Calculated maximum gap near the Fermi level and maximum atomic spin moment of 12 point defects in crystals that contain barium. Method r2SCAN+rVV10, program unnamed. The structures used had been relaxed with r2SCAN.

| crystal | crystal structure | defect | max. gap near the Fermi level (eV) | max. spin moment of an atom (μB) |
|---|---|---|---|---|
| BaLi2GeS4 | I-42m | Ba vacancy, cell of 31 atoms | 2.69 | 0.12 |
| Ba3Zr2O7 | I4/mmm | O vacancy (site 2 of 3), cell of 23 atoms | 2.81 | 0.00 |
| BaTiO3 | R3m | N-doped, cell of 35 atoms | 1.22 | 0.62 |
| Ba2CoO4 | Pnma | Fe-doped, cell of 28 atoms | 0.42 | 2.91 |
| Ba2I2O | Ibam | P-doped, cell of 50 atoms | 1.01 | 0.55 |
| Ba2TiPbO6 | P4mm | Ba vacancy, cell of 29 atoms | 1.07 | 0.62 |
| BaGeB2O6 | R-3 | Al-doped, cell of 70 atoms | 4.58 | 0.08 |
| BaNi2As2O8 | R-3 | In-doped, cell of 52 atoms | 2.30 | 1.68 |
| Ba4Zr3SnO12 | P4/mmm | Zr vacancy (site 1 of 2), cell of 39 atoms | 2.61 | 0.51 |
| Ba2LaRuO6 | P-1 | Co-doped, cell of 40 atoms | 0.46 | 1.80 |
| Ba3SrMo4O16 | P1 | N-doped, cell of 48 atoms | 2.40 | 0.56 |
| BaAl2O4 | P6_322 | Zn-doped, cell of 42 atoms | 4.08 | 0.16 |

Where maximum atomic spin moment is larger, maximum gap near the Fermi level is mostly smaller. In-doped BaNi2As2O8 and P-doped Ba2I2O go against this. In-doped BaNi2As2O8 has the larger maximum atomic spin moment (1.68 μB against 0.55 μB) but a larger maximum gap near the Fermi level (2.30 eV against 1.01 eV).